I ran PBE calculations in VASP for 11 point defects in crystals that contain tellurium, and the table gives the distance to the site's neighbours, change in volume per atom and maximum gap near the Fermi level that came out of them.

```
crystal        crystal structure                                                             defect  mean distance to neighbours (Å)  change in volume (%)  max. gap near the Fermi level (eV)
WTeO6                        R-3  V-doped, +1% biaxial strain in the (0001) plane, cell of 32 atoms                             1.90                   0.5                                1.46
Ba3Zn3P2TeO14               P321                                         Bi-doped, cell of 46 atoms                             2.01                   3.3                                1.49
ScBiTeO2                    I4mm                                         Cd-doped, cell of 25 atoms                             2.46                   0.3                                0.57
Zn3CdTeSe3                  Pmm2                                          S-doped, cell of 32 atoms                             2.49                  -0.9                                0.72
Zn4Te2SeS                   Amm2                                                           6.25% Cu                             2.50                  -0.9                                0.61
CdTe                    wurtzite                                          P-doped, cell of 36 atoms                             2.54                  -2.0                                0.63
Zn2Cd4Te3Se3                  Cm                                                           12.5% Al                             2.54                  -0.3                                0.43
MgZn3Te4                   P-43m                                                           16.7% Ga                             2.80                   2.6                                0.42
ZnCdTe2                     Pmm2                                                           8.33% Cl                             3.04                   2.5                                0.65
Sb2As2Te5Se                   Cm                                          S-doped, cell of 30 atoms                             3.10                   0.1                                0.45
Pb2TeSe                     R-3m                                          I-doped, cell of 28 atoms                             3.42                   2.1                                0.70
```

Knowing the change in volume per atom of a crystal in this table tells me little about its maximum gap near the Fermi level. The change in volume per atom ranges from -2.0 % for P-doped CdTe to 3.3 % for Bi-doped Ba3Zn3P2TeO14.